# Results for crystals of space group I-4: static permittivity and band gap

The table gives static permittivity and band gap of 8 crystals of space group I-4. These are calculated values, obtained with PBEsol in the unnamed plane-wave code.

```
crystal	static relative permittivity	band gap (eV)
Li2GaInS4	8.0	2.529
Na2GaInS4	8.3	2.229
GeSnS4	9.6	1.971
ZnAlGaSe4	10.0	1.893
ScAlCuAgS4	10.2	1.539
BeAg2GeS4	10.2	1.337
K2GaInS4	10.5	2.179
Zr5HfN8	17.9	1.442
```

In most cases, a larger band gap goes with a lower static permittivity. K2GaInS4 and ZnAlGaSe4 go against this. K2GaInS4 has the larger band gap (2.179 eV against 1.893 eV), yet its static permittivity is higher: 10.5 against 10.0. Li2GaInS4 8.0, Na2GaInS4 8.3, K2GaInS4 10.5: one element steps down its group, and the static permittivity goes up at every step. The 4 crystals that contain gallium have a mean static permittivity of 9.2. The others average 12.0.